Point defects in crystals that contain silicon: outward shift of the neighbours and maximum shift of a host atom

For 11 point defects in crystals that contain silicon, the outward shift of the neighbours and maximum shift of a host atom were calculated with PBEsol, using VASP 6.6.1. The results are collected in the table that follows.

```
crystal    crystal structure                                                       defect  mean outward shift of neighbours (Å)  max. shift of a host atom (Å)
MgSiN2                 I-42d                          Mg-on-Si antisite, cell of 32 atoms                                  0.26                           0.26
SiO2                  rutile                                 Si vacancy, cell of 23 atoms                                  0.11                           0.14
CoNi3Si8              I4/mmm            Si-on-Ni antisite (site 1 of 2), cell of 24 atoms                                  0.09                           0.10
Si3Ge3Sn2                 Cm  Ge-on-Si antisite (next to 3 Ge and 1 Sn), cell of 32 atoms                                  0.04                           0.05
CoNiSi4                 R-3m                          Ni-on-Co antisite, cell of 24 atoms                                  0.03                           0.03
Hf2TiSi6                C222                                 Hf vacancy, cell of 35 atoms                                 -0.05                           0.15
Si7Ge                    R3m                   Si vacancy (site 6 of 7), cell of 31 atoms                                 -0.12                           0.38
Sr5Si3                I4/mcm                   Si vacancy (9-fold site), cell of 31 atoms                                 -0.17                           0.20
Hf3Si3N8                  R3                          Si-on-Hf antisite, cell of 28 atoms                                 -0.22                           0.36
SiGeO4                    Pc                    O vacancy (site 4 of 4), cell of 23 atoms                                 -0.27                           0.52
Si11C                     Cm                  Si vacancy (site 2 of 11), cell of 35 atoms                                 -0.39                           0.71
```

A larger outward shift of the neighbours usually goes along with a smaller maximum shift of a host atom, although the pattern is not strict. The tendency does not hold everywhere. For the Mg-on-Si antisite in MgSiN2, the outward shift of the neighbours is 0.26 Å, above the 0.03 Å of the Ni-on-Co antisite in CoNiSi4, but the maximum shift of a host atom of the Mg-on-Si antisite in MgSiN2, 0.26 Å, is larger than that of the Ni-on-Co antisite in CoNiSi4, 0.03 Å. A further departure from the trend concerns the Si vacancy in SiO2 and the Ge-on-Si antisite in Si3Ge3Sn2. Although the outward shift of the neighbours of the Si vacancy in SiO2 is larger, at 0.11 Å compared with 0.04 Å, its maximum shift of a host atom is larger, with 0.14 Å against 0.05 Å for the Ge-on-Si antisite in Si3Ge3Sn2. The largest outward shift of the neighbours in the table belongs to the Mg-on-Si antisite in MgSiN2 (0.26 Å), the smallest to the Si vacancy in Si11C (-0.39 Å).